The values in the table were not taken from experiment but calculated with r2SCAN in VASP: they gave the distance to the site's neighbours and change in volume per atom of 13 point defects in crystals that contain scandium.

| crystal | crystal structure | defect | mean distance to neighbours (Å) | change in volume (%) |
|---|---|---|---|---|
| Sc4AlN5 | Immm | 10% O | 2.2634 | −0.334 |
| Sc8ZrN6 | R-3 | 16.7% O | 2.2691 | −0.557 |
| Y2Sc3N5 | Immm | 10% C | 2.3573 | 1.178 |
| Sc5GaN6 | P4/mmm | 8.33% Si | 2.3922 | 7.695 |
| ScAl2 | cubic Laves | 6.25% Hf | 3.1434 | −0.434 |
| Sc4InN5 | R-3m | 20% O | 2.2900 | −0.627 |
| YSc4N5 | Immm | 12.5% Ti | 2.1836 | −2.244 |
| Y3Sc4N7 | R3m | 4.76% C | 2.3772 | 0.572 |
| YSc2N3 | P4/mmm | 8.33% Se | 2.4339 | 5.523 |
| ScAlO3 | Pnma | 12.5% Hf | 2.2285 | 0.507 |
| ScN | zinc blende | Cd-doped, cell of 32 atoms | 2.2741 | 0.788 |
| ScAuSi | P-6m2 | 25% Ti | 2.9475 | −2.608 |
| ScPt3 | Cu3Au type | 4.17% Li | 2.7919 | −0.174 |

Comparing the columns for distance to the site's neighbours and change in volume per atom revealed no clear tendency in either direction. The crystals Sc5GaN6 with 8.33% Si and Y3Sc4N7 with 4.76% C had nearly the same distance to the site's neighbours, 2.3922 Å and 2.3772 Å, but clearly different changes in volume per atom, 7.695 % and 0.572 %.